# Comparing band gap, ionisation energy and electron affinity across films with (10-10) faces

The band gap, ionisation energy and electron affinity shown below were not measured but calculated, with RPBE in SIESTA, for 8 films with (10-10) faces. It is important to know that the atomic positions and cell shapes came from an earlier relaxation with PBEsol.

| crystal | crystal structure | film | band gap (eV) | ionisation energy (eV) | electron affinity (eV) |
|---|---|---|---|---|---|
| Sr4Se3S(10-10) | R-3m | 6.3 Å | 1.38 | 3.82 | 2.44 |
| Ge(10-10) | R-3 | 6.4 Å, H-capped | 1.06 | 4.69 | 3.62 |
| Ga3As2P(10-10) | P6_3mc | 6.8 Å | 1.26 | 4.79 | 3.53 |
| SiC(10-10) | P6_3mc | 10.7 Å, H-capped | 2.65 | 4.94 | 2.29 |
| AlGa3In2As6(10-10) | P31m | 6.1 Å | 0.89 | 4.95 | 4.06 |
| MgS(10-10) | P6_3mc | 3.5 Å | 3.86 | 5.85 | 1.99 |
| BN(10-10) | wurtzite | 11.0 Å | 3.86 | 6.33 | 2.47 |
| K2GeF6(10-10) | P-3m1 | 14.6 Å | 6.17 | 6.95 | 0.78 |

The band gap and the electron affinity generally move in opposite directions here: where the band gap is larger, the electron affinity is usually smaller. Not every pair follows the trend, however. BN(10-10) has a larger band gap than SiC(10-10), with 3.86 eV compared with 2.65 eV, but its electron affinity of 2.47 eV is larger than the 2.29 eV of SiC(10-10). Of all the crystals listed, K2GeF6(10-10) has the largest band gap (6.17 eV) and AlGa3In2As6(10-10) the smallest (0.89 eV).